Computed change in volume per atom and gap between filled and empty levels for a set of point defects in crystals that contain arsenic

We calculated the change in volume per atom and gap between filled and empty levels of 8 point defects in crystals that contain arsenic with rVV10 in the unnamed plane-wave code. The results are collected in the table below.

```json
[
  {"crystal": "GeAs2Te4", "crystal structure": "R-3m", "defect": "25% Bi", "change in volume (%)": 3.79, "gap between filled and empty levels (eV)": 0.242},
  {"crystal": "As2S3", "crystal structure": "C2/m", "defect": "12.5% Sn", "change in volume (%)": 1.87, "gap between filled and empty levels (eV)": 0.000},
  {"crystal": "Ge2As2Te5", "crystal structure": "P-3m1", "defect": "Sb-doped, cell of 36 atoms", "change in volume (%)": 0.94, "gap between filled and empty levels (eV)": 0.000},
  {"crystal": "AsS2", "crystal structure": "P2_1", "defect": "2.08% Te", "change in volume (%)": 0.92, "gap between filled and empty levels (eV)": 0.986},
  {"crystal": "Sn2AsPCl2", "crystal structure": "Pm", "defect": "12.5% S", "change in volume (%)": 0.26, "gap between filled and empty levels (eV)": 0.000},
  {"crystal": "As2Te3", "crystal structure": "C2/m", "defect": "Al-doped, cell of 30 atoms", "change in volume (%)": 0.22, "gap between filled and empty levels (eV)": 0.379},
  {"crystal": "SbAs3Te6", "crystal structure": "P2_1/m", "defect": "P-doped, cell of 40 atoms", "change in volume (%)": -0.28, "gap between filled and empty levels (eV)": 0.254},
  {"crystal": "BiSbAs2O8", "crystal structure": "Pm", "defect": "Si-doped, cell of 36 atoms", "change in volume (%)": -1.92, "gap between filled and empty levels (eV)": 0.000}
]
```

In this table, the gap between filled and empty levels and the change in volume per atom show no clear relation.